## Calculated change in volume per atom, density of states near the Fermi level and distance to the site's neighbours of point defects in crystals that contain molybdenum

For 13 point defects in crystals that contain molybdenum, the table gives the change in volume per atom, density of states near the Fermi level and distance to the site's neighbours as calculated with r2SCAN in the unnamed code.

| crystal | crystal structure | defect | change in volume (%) | DOS within 0.4 eV of the Fermi level (states/eV per atom) | mean distance to neighbours (Å) |
|---|---|---|---|---|---|
| Mo3Si5Ge | Fmm2 | Sb-doped, cell of 27 atoms | 2.78 | 0.16 | 2.714 |
| W2MoSi4Ge2 | Imm2 | As-doped, cell of 27 atoms | 0.95 | 0.16 | 2.681 |
| Al8Mo3 | C2/m | In-doped, cell of 33 atoms | 1.34 | 0.18 | 2.825 |
| MoP2 | Cmc2_1 | Pt-doped, cell of 36 atoms | 0.81 | 0.22 | 2.560 |
| Al3Ru4Mo | I4/mmm | Ag-doped, cell of 32 atoms | 0.95 | 0.27 | 2.695 |
| NbMo3C2N2 | P3m1 | O-doped, +1.2% biaxial strain in the (0001) plane, cell of 32 atoms | 0.15 | 0.31 | 2.276 |
| BaMo6S8 | R-3 | 16.7% Bi | 12.24 | 0.35 | 3.200 |
| MoN | P6_3/mmc | 6.25% Na | 0.18 | 0.36 | 2.252 |
| ZrMoN2 | P-6m2 | 25% W | 0.06 | 0.39 | 2.097 |
| TaMoN2 | P-3m1 | V-doped, cell of 32 atoms | -0.71 | 0.41 | 2.152 |
| TaWMo | I4mm | 20% Nb | 0.73 | 0.48 | 2.971 |
| VMo4Si2Ge | I4/mcm | Zn-doped, cell of 32 atoms | -0.21 | 0.58 | 2.613 |
| Mo | bcc | 1.85% Sr | 1.14 | 0.60 | 2.838 |

No crystal in the table exceeds the distance to the site's neighbours of BaMo6S8 with 16.7% Bi (3.200 Å), and none falls below that of ZrMoN2 with 25% W (2.097 Å). On the whole, the distance to the site's neighbours rises with the change in volume per atom, though not in every case. The tendency does not hold for Sb-doped Mo3Si5Ge and TaWMo with 20% Nb: the change in volume per atom of Sb-doped Mo3Si5Ge is larger (2.78 % against 0.73 %), but its distance to the site's neighbours, 2.714 Å, is smaller than that of TaWMo with 20% Nb, 2.971 Å.